## Calculated maximum atomic spin moment and maximum gap near the Fermi level: point defects in crystals that contain magnesium

This table gives calculated values of the maximum atomic spin moment and maximum gap near the Fermi level for 8 point defects in crystals that contain magnesium. All values come from HSE06@PBE calculations run in GPAW 26.7.0. Note the two steps: the structures were relaxed with PBE, and the properties were calculated afterwards with a different method.

<table>
<tr><th>crystal</th><th>crystal structure</th><th>defect</th><th>max. spin moment of an atom (μB)</th><th>max. gap near the Fermi level (eV)</th></tr>
<tr><td>MgSbF5</td><td>P2_1/c</td><td>Ag-doped, cell of 28 atoms</td><td>0.5</td><td>3.76</td></tr>
<tr><td>Mg2ZnCl6</td><td>–</td><td>S-doped, sheet, cell of 27 atoms</td><td>0.4</td><td>3.61</td></tr>
<tr><td>BaMgCl2F2</td><td>Cm</td><td>Se-doped, cell of 24 atoms</td><td>0.3</td><td>3.44</td></tr>
<tr><td>Mg3ZnO4</td><td>R-3m</td><td>N-doped, cell of 72 atoms</td><td>0.2</td><td>2.15</td></tr>
<tr><td>NaMgBO3</td><td>C2/c</td><td>Ge-doped, cell of 36 atoms</td><td>0.2</td><td>2.04</td></tr>
<tr><td>Sr2MgB2O6</td><td>C2/m</td><td>25% Ge</td><td>0.2</td><td>2.33</td></tr>
<tr><td>MgSiN2</td><td>Pna2_1</td><td>N vacancy (site 2 of 2), cell of 31 atoms</td><td>0.1</td><td>2.12</td></tr>
<tr><td>MgF2</td><td>P4_2/mnm</td><td>F vacancy, −1.6% biaxial strain in the (001) plane, cell of 23 atoms</td><td>0.0</td><td>6.14</td></tr>
</table>

In this table, the maximum atomic spin moment and the maximum gap near the Fermi level show no clear relation.